Crystals that contain aluminium and their calculated Fermi velocity and net spin moment per atom

We take 8 crystals that contain aluminium and compare their Fermi velocity and net spin moment per atom, calculated with PW91 using FLEUR. The atoms sit where a prior PBE relaxation put them.

| crystal | structure | mean Fermi velocity (×10⁵ m/s) | net moment per atom (μB) |
|---|---|---|---|
| AlFeAsN | P3m1 | 2.955 | 0.9 |
| AlFeNi2 | P4/mmm | 3.144 | 0.8 |
| AlCo2Cu | P3m1 | 2.703 | 0.8 |
| MnAl2Ni | P4/mmm | 4.392 | 0.5 |
| AlCoNiPt | P4mm | 2.263 | 0.3 |
| ZrMnAlCo | F-43m | 1.408 | 0.2 |
| TiAlCoNi | P4mm | 2.604 | 0.2 |
| TiAl2Co | P3m1 | 1.741 | 0.1 |

The net spin moment per atom spans from TiAl2Co, at 0.1 μB, to AlFeAsN, at 0.9 μB. On the whole, the crystals with a higher Fermi velocity are also the ones with a larger net spin moment per atom. Take MnAl2Ni and AlFeAsN: the Fermi velocity is higher for MnAl2Ni (4.392 ×10⁵ m/s against 2.955 ×10⁵ m/s), but the net spin moment per atom is smaller (0.5 μB against 0.9 μB). Split the table: the 5 crystals that contain cobalt average 0.3 μB in net spin moment per atom, the remaining ones 0.7 μB. These results do not settle whether every crystal here can be made. Some of them are only known on paper.